For 11 crystals with the rock-salt structure, density and mean nearest-neighbour distance were computed. The method was WC, and the program was Quantum ESPRESSO. The table shows the results. The mean atomic mass follows directly from the formula. It was not calculated.

| crystal | density (g/cm³) | mean nearest-neighbour distance (Å) | mean atomic mass (u) |
|---|---|---|---|
| LaS | 5.78 | 2.906 | 85.48 |
| LiBr | 3.62 | 2.710 | 43.42 |
| AlN | 4.08 | 2.028 | 20.49 |
| LaTe | 6.76 | 3.198 | 133.25 |
| GaP | 5.04 | 2.550 | 50.35 |
| VO | 6.29 | 2.067 | 33.47 |
| BAs | 5.89 | 2.295 | 42.87 |
| LaSe | 6.60 | 3.014 | 108.94 |
| AlSb | 5.34 | 2.850 | 74.37 |
| BeTe | 6.01 | 2.662 | 68.31 |
| YTe | 6.37 | 3.044 | 108.25 |

LaTe has the largest mean nearest-neighbour distance in the table, 3.198 Å. The smallest mean nearest-neighbour distance belongs to AlN, with 2.028 Å. A higher mean atomic mass mostly goes with a larger mean nearest-neighbour distance. GaP and LiBr break the trend. The mean atomic mass is higher for GaP (50.35 u) than for LiBr (43.42 u). The mean nearest-neighbour distance is smaller for GaP (2.550 Å) than for LiBr (2.710 Å). In the series LaS 2.906 Å, LaSe 3.014 Å, LaTe 3.198 Å, one element changes down its group. The mean nearest-neighbour distance rises at every step.